## Crystals that contain nitrogen: shear modulus and minimum optical phonon frequency

Below are the shear modulus and minimum optical phonon frequency of 7 crystals that contain nitrogen. None of these values is measured: each was calculated with PBE, using GPAW 26.7.0.

\begin{tabular}{lrrr}
\hline
crystal & structure & shear modulus (GPa) & min. optical phonon at Γ (cm⁻¹) \\
\hline
NbN & I4\_1md & 232.8 & 216.7 \\
Ti2BrN & P-6m2 & 87.2 & 147.5 \\
InAlN2 & P3m1 & 75.1 & 144.3 \\
YSc2N3 & P-3m1 & 137.4 & 143.2 \\
ScAlGaN3 & P3m1 & 144.4 & 142.6 \\
Al2PN & Pmc2\_1 & 65.2 & 135.1 \\
YScN2 & R3m & 34.9 & 114.9 \\
\hline
\end{tabular}

Of the crystals in the table, NbN has the highest shear modulus (232.8 GPa) and YScN2 the lowest shear modulus (34.9 GPa). If the crystals are compared in pairs, the one with the higher minimum optical phonon frequency usually also has the higher shear modulus. Compare Ti2BrN with ScAlGaN3: Ti2BrN has the higher minimum optical phonon frequency (147.5 cm⁻¹ against 142.6 cm⁻¹) but the lower shear modulus (87.2 GPa against 144.4 GPa).